Calculated distance to the site's neighbours and change in volume per atom of point defects in crystals that contain nitrogen

This table holds 11 point defects in crystals that contain nitrogen. Its columns give the distance to the site's neighbours and change in volume per atom. All values came from r2SCAN calculations in VASP 6.6.1.

```
crystal	crystal structure	defect	mean distance to neighbours (Å)	change in volume (%)
Si3N4	P31c	Zn-doped, cell of 28 atoms	1.925	2.696
Ga6PN5	P3m1	O-doped, cell of 36 atoms	2.069	1.246
AlGa4In3N8	Pm	12.5% C	2.084	1.431
Sn3N4	Fd-3m	Sb-doped, cell of 28 atoms	2.119	1.208
MgSiN2	R-3m	Li-doped, cell of 28 atoms	2.163	-0.668
Ga3InN4	P3m1	16.7% Sn	2.169	4.997
TiNb2N3	Cmcm	25% Hf	2.215	1.475
Sc4InN5	R-3m	25% Hf	2.244	-0.134
Hf2CN	P4/mmm	H-doped, cell of 32 atoms	2.375	0.262
Zr2CN	Pm	12.5% Cl	2.527	2.432
Y2Sc2InN5	R-3m	20% Se	2.715	12.161
```

The largest distance to the site's neighbours belonged to Y2Sc2InN5 with 20% Se. It came to 2.715 Å. The smallest belonged to Zn-doped Si3N4, at 1.925 Å. Distance to the site's neighbours and change in volume per atom showed no clear relation in this table. By distance to the site's neighbours, Li-doped MgSiN2 and Ga3InN4 with 16.7% Sn were almost twins, with 2.163 Å and 2.169 Å. By change in volume per atom they were not, with -0.668 % and 4.997 %.